Data on lead-doped crystals: distance to the site's neighbours, substitution energy and change in volume per atom

Calculations with PBEsol in VASP 6.6.1 provided the distance to the site's neighbours, substitution energy and change in volume per atom for the 11 lead-doped crystals in the following table.

| crystal | crystal structure | defect | mean distance to neighbours (Å) | substitution energy (eV) | change in volume (%) |
|---|---|---|---|---|---|
| YCuO2 | R-3m | Pb-doped, cell of 28 atoms | 2.338 | 1.1 | 1.13 |
| Li2ZnCdF6 | R3 | Pb-doped, cell of 40 atoms | 2.340 | 4.5 | 7.98 |
| ScInN2 | R-3m | Pb-doped, cell of 28 atoms | 2.393 | 6.8 | 3.03 |
| CdGeP2 | I-42d | Pb-doped, cell of 32 atoms | 2.575 | 1.0 | 2.31 |
| NaScO2 | R-3m | Pb-doped, +4.5% biaxial strain in the (0001) plane, cell of 28 atoms | 2.590 | 3.9 | 3.07 |
| In4AsP3 | R3m | Pb-doped, cell of 32 atoms | 2.685 | 1.4 | 1.50 |
| BaPtSb | P-6m2 | Pb-doped, cell of 24 atoms | 2.698 | 1.2 | 0.41 |
| GaInAu | half-Heusler | Pb-doped, cell of 24 atoms | 2.823 | 0.5 | 1.14 |
| SrAgAs | P6_3/mmc | Pb-doped, cell of 24 atoms | 2.825 | 1.5 | 3.40 |
| NaSn2 | C2/m | Pb-doped, cell of 24 atoms | 3.003 | 0.3 | 0.74 |
| AuSn | NiAs type | Pb-doped, cell of 32 atoms | 3.007 | 1.4 | 2.50 |

For substitution energy, the extremes are Pb-doped ScInN2 with 6.8 eV and Pb-doped NaSn2 with 0.3 eV. In general, a larger change in volume per atom goes with a higher substitution energy in this table, though not in every case. For Pb-doped GaInAu and Pb-doped BaPtSb, the tendency is reversed. Although Pb-doped GaInAu has the larger change in volume per atom (1.14 % against 0.41 %), its substitution energy of 0.5 eV is lower than that of Pb-doped BaPtSb, 1.2 eV. An exception of the same kind is Pb-doped SrAgAs compared with Pb-doped ScInN2. Here Pb-doped SrAgAs has the larger change in volume per atom (3.40 % against 3.03 % for Pb-doped ScInN2), and its substitution energy is nevertheless lower (1.5 eV against 6.8 eV). With almost equal change in volume per atom, 3.03 % for Pb-doped ScInN2 and 3.07 % for Pb-doped NaScO2, the two differ clearly in substitution energy: 6.8 eV against 3.9 eV. The defects are neutral, and their energies are for atoms exchanged with the pure elements.